Here we look at 7 point defects in crystals that contain zirconium. The table shows their outward shift of the neighbours and gap between filled and empty levels. We calculated these values with LDA, using CP2K 2026.2.

```
crystal,crystal structure,defect,mean outward shift of neighbours (Å),gap between filled and empty levels (eV)
ZrSnS4,P-3m1,"S-on-Sn antisite, cell of 24 atoms",-0.09,0.53
ZrSi2Ge2SnN8,Pm,"Si-on-Ge antisite (site 2 of 2), cell of 28 atoms",-0.07,2.27
ZrSn3O8,Immm,"O vacancy (site 1 of 3), cell of 23 atoms",-0.06,0.56
ZrSe2,CdI2 type,"Se-on-Zr antisite, cell of 27 atoms",-0.05,0.17
ZrTiO4,Pmc2_1,"O vacancy (next to 1 Ti and 2 Zr), cell of 23 atoms",-0.05,0.46
ZrSnSe2S2,P3m1,"Zr-on-Sn antisite, cell of 24 atoms",-0.02,0.02
ZrO2,P2_1/c,"O vacancy (3-fold site), cell of 23 atoms",0.00,0.44
```

Let us start with the gap between filled and empty levels. The Si-on-Ge antisite in ZrSi2Ge2SnN8 has the largest gap between filled and empty levels in the table, at 2.27 eV. The Zr-on-Sn antisite in ZrSnSe2S2 has the smallest, at 0.02 eV. The outward shift of the neighbours and the gap between filled and empty levels tend to move in opposite directions. Where the outward shift of the neighbours is larger, the gap between filled and empty levels is usually smaller. A few crystals may not follow this. The trend has exceptions, and the Si-on-Ge antisite in ZrSi2Ge2SnN8 and the S-on-Sn antisite in ZrSnS4 are one example. The Si-on-Ge antisite in ZrSi2Ge2SnN8 has a larger outward shift of the neighbours than the S-on-Sn antisite in ZrSnS4 (-0.07 Å versus -0.09 Å). Still, the gap between filled and empty levels of the Si-on-Ge antisite in ZrSi2Ge2SnN8 is larger (2.27 eV versus 0.53 eV).